## Results for crystals of space group Cmm2: band gaps

For 9 crystals of space group Cmm2, the band gaps were calculated with HSE06@PBE using GPAW. The results are collected in the following table. All calculations used structures that had previously been relaxed with r2SCAN. No calculation is involved in the mean atomic mass, which is fixed by the chemical formula.

```
crystal,mean atomic mass (u),band gap (eV)
Zn2CdHgTe2Se2,107.11,0.9
Mg3CdTe2S2,63.08,2.1
WMoO6,46.97,2.8
Mg3Zn3Cd2S8,46.90,3.2
TaAu3Te2S2,136.40,1.4
Ta2MoO8,53.26,2.9
Zn2BeCdTe2Se2,83.17,2.0
Hf2NbIrO8,64.17,2.2
Zn3CdTe2Se2,90.21,1.6
```

The largest band gap in the table belongs to Mg3Zn3Cd2S8 (3.2 eV), whereas the smallest band gap is found for Zn2CdHgTe2Se2 (0.9 eV). In general, the band gap is smaller where the mean atomic mass is higher. Against this tendency, TaAu3Te2S2 has a higher mean atomic mass than Zn2CdHgTe2Se2 (136.40 u and 107.11 u) but a larger band gap (1.4 eV and 0.9 eV). Separating out the 5 crystals that contain tellurium gives a mean band gap of 1.6 eV for this subset and 2.8 eV for the others.